Using the unnamed code at the r2SCAN level, we obtained the Drude plasma energy, minimum optical phonon frequency, density of states near the Fermi level and product of resistivity and mean free path of 8 crystals that contain aluminium, as listed below.

```
crystal	structure	Drude plasma energy (eV)	min. optical phonon at Γ (cm⁻¹)	DOS within 0.2 eV of the Fermi level (states/eV per atom)	resistivity × mean free path (×10⁻¹⁶ Ω m²)
AlCu	P4/mmm	7.71	247.7	0.271	9.152
Al2CuAg	Heusler	7.31	99.7	0.357	9.442
Al3Cu2	P-3m1	6.19	129.7	0.214	13.967
AlCuIr	P3m1	5.70	94.1	0.400	10.722
Al3NiCu	P3m1	5.63	170.3	0.188	14.955
AlCuIr2	P3m1	4.89	87.5	0.794	9.968
SrAl2Ga2	P-3m1	4.76	98.0	0.456	15.278
LaAl2Ge2	P-3m1	4.38	101.3	0.345	18.532
```

There is a clear tendency for the minimum optical phonon frequency to be lower in crystals whose density of states near the Fermi level is higher. One departure from this trend involves AlCu and Al3Cu2: although the density of states near the Fermi level of AlCu is higher (0.271 states/eV per atom versus 0.214 states/eV per atom), its minimum optical phonon frequency, 247.7 cm⁻¹, is higher than that of Al3Cu2, 129.7 cm⁻¹. At 247.7 cm⁻¹, the minimum optical phonon frequency of AlCu is the highest in the table. That of AlCuIr2, 87.5 cm⁻¹, is the lowest.